# Calculated density of states near the Fermi level and work function of films that contain platinum

Each row gives density of states near the Fermi level and work function for one of 6 films that contain platinum. The values come from RPBE calculations in GPAW 26.7.0. Structures were taken from an earlier relaxation with PBE.

| crystal | crystal structure | film | DOS within 0.2 eV of the Fermi level (states/eV per atom) | work function (eV) |
|---|---|---|---|---|
| PdPt(101) | – | 11 Å, Pd at the surface | 1.963 | 5.2 |
| Fe2NiPt3(001) | P2/m | 6.6 Å | 1.093 | 4.9 |
| NiPtSi2(100) | Pmn2_1 | 7.0 Å | 0.439 | 4.7 |
| Cu2Pt(110) | Immm | 10.9 Å | 0.414 | 4.9 |
| Pt2SiGe(010) | P2_1/m | 7.3 Å | 0.400 | 4.6 |
| PtSi(001) | Pnma | 14.9 Å | 0.354 | 4.7 |

In most cases, the crystal with the larger work function also has the higher density of states near the Fermi level. Cu2Pt(110) and NiPtSi2(100) go against this tendency. Cu2Pt(110) has the larger work function of the two (4.9 eV against 4.7 eV). Yet its density of states near the Fermi level is lower: 0.414 states/eV per atom against 0.439 states/eV per atom.